# Calculated defect formation energy, maximum shift of a host atom, density of states near the Fermi level and outward shift of the neighbours for a set of point defects in crystals that contain ruthenium

The table below lists the defect formation energy, maximum shift of a host atom, density of states near the Fermi level and outward shift of the neighbours of 17 point defects in crystals that contain ruthenium. All values were calculated with PBE in Quantum ESPRESSO 7.5.

| crystal | crystal structure | defect | defect formation energy (eV) | max. shift of a host atom (Å) | DOS within 0.4 eV of the Fermi level (states/eV per atom) | mean outward shift of neighbours (Å) |
|---|---|---|---|---|---|---|
| Ru3PbO8 | Cmmm | O vacancy (next to 1 O, 1 Pb and 2 Ru), cell of 23 atoms | 2.01 | 0.806 | 0.677 | -0.26 |
| TiNbRu2 | Heusler | Nb vacancy, cell of 31 atoms | 1.06 | 0.106 | 0.550 | 0.00 |
| Sr2TiRuO6 | P4/mmm | O vacancy (next to 2 Ru), cell of 29 atoms | 4.00 | 0.229 | 0.523 | -0.11 |
| NbAlRu2 | Heusler | Nb vacancy, cell of 31 atoms | 4.49 | 0.044 | 0.454 | 0.00 |
| Ru6WMo | P-6m2 | W-on-Ru antisite (site 2 of 2), cell of 24 atoms | 0.42 | 0.113 | 0.916 | 0.02 |
| NbRu3 | Cu3Au type | Nb-on-Ru antisite, cell of 32 atoms | 0.96 | 0.143 | 1.094 | 0.05 |
| Ru | hcp | Ru vacancy, cell of 35 atoms | 2.79 | 0.025 | 0.885 | 0.00 |
| TiRu | CsCl type | Ru-on-Ti antisite, cell of 32 atoms | 4.22 | 0.064 | 0.460 | 0.04 |
| Al6NiRh2Ru3 | Immm | Al vacancy (next to 2 Ni, 2 Rh and 4 Ru), cell of 23 atoms | 3.82 | 0.093 | 0.448 | -0.04 |
| RhRu | R-3m | Rh vacancy, cell of 31 atoms | 2.53 | 0.030 | 1.220 | -0.02 |
| SrHfRu2Si2 | P4mm | Si-on-Ru antisite, cell of 24 atoms | 1.39 | 0.166 | 0.601 | -0.01 |
| RuMo | WC type | Ru-on-Mo antisite, cell of 36 atoms | -0.31 | 0.022 | 0.943 | -0.02 |
| Al4CuRu | R-3m | Cu vacancy, cell of 23 atoms | 1.11 | 0.018 | 0.402 | -0.01 |
| ZrRu | CsCl type | Ru vacancy, cell of 31 atoms | 0.64 | 0.048 | 0.421 | -0.05 |
| AlAgRhRu | F-43m | Ru vacancy, cell of 31 atoms | -0.67 | 0.263 | 1.043 | -0.11 |
| LiRuSn4 | I4/mcm | Li-on-Ru antisite, cell of 24 atoms | 0.72 | 0.082 | 0.354 | 0.06 |
| Pt4Ru | I4/mmm | Pt vacancy (next to 8 Pt and 4 Ru), cell of 24 atoms | 1.54 | 0.056 | 1.270 | -0.04 |

Of all the entries, the Nb vacancy in NbAlRu2 shows the highest defect formation energy (4.49 eV), while the Ru vacancy in AlAgRhRu shows the lowest defect formation energy (-0.67 eV). No evident connection between the defect formation energy and the density of states near the Fermi level can be discerned in these data. A comparison of averages gives a mean defect formation energy of 3.09 eV for the 3 crystals that contain titanium, against 1.53 eV for all other entries.

All defects considered are neutral, with energies given relative to the pure elements as the source and sink of atoms.